Calculated density, mean nearest-neighbour distance and maximum zone-centre phonon frequency without LO shift of crystals of space group I4_1/a

We calculated the density, mean nearest-neighbour distance and maximum zone-centre phonon frequency without LO shift of 11 crystals of space group I4_1/a with PET-MAD-S 1.6, using UPET 0.3.1, and collected the results in the table. Mean atomic masses were taken from the formulas, not from the calculations.

| crystal | density (g/cm³) | mean atomic mass (u) | mean nearest-neighbour distance (Å) | max. phonon at Γ, no LO shift (cm⁻¹) |
|---|---|---|---|---|
| TaBiSe4 | 7.140 | 117.6 | 2.517 | 248.21 |
| CaWSe4 | 5.439 | 90.0 | 2.448 | 315.88 |
| BaWS4 | 4.343 | 74.9 | 2.366 | 483.03 |
| CaWS4 | 4.050 | 58.7 | 2.325 | 471.77 |
| Li4AsH | 1.882 | 17.3 | 1.995 | 939.82 |
| LaNbO4 | 5.794 | 49.3 | 1.971 | 759.47 |
| NbO2 | 5.899 | 41.6 | 1.952 | 735.97 |
| Li4NF | 1.743 | 10.1 | 1.926 | 665.27 |
| Cu2PdO4 | 6.849 | 42.5 | 1.875 | 643.41 |
| ZrGeO4 | 6.026 | 38.0 | 1.833 | 785.16 |
| NaAlH4 | 1.314 | 9.0 | 1.753 | 1829.97 |

Among these crystals, TaBiSe4 has the lowest maximum zone-centre phonon frequency without LO shift (248.21 cm⁻¹) and NaAlH4 the highest (1829.97 cm⁻¹). As a rule, the higher the maximum zone-centre phonon frequency without LO shift, the lower the mean atomic mass, though not without exceptions. An exception is LaNbO4: its maximum zone-centre phonon frequency without LO shift is higher than that of Li4NF (759.47 cm⁻¹ against 665.27 cm⁻¹), yet its mean atomic mass is higher (49.3 u against 10.1 u). Take the 3 crystals that contain tungsten. Their mean maximum zone-centre phonon frequency without LO shift is 423.56 cm⁻¹, against 825.91 cm⁻¹ for the others.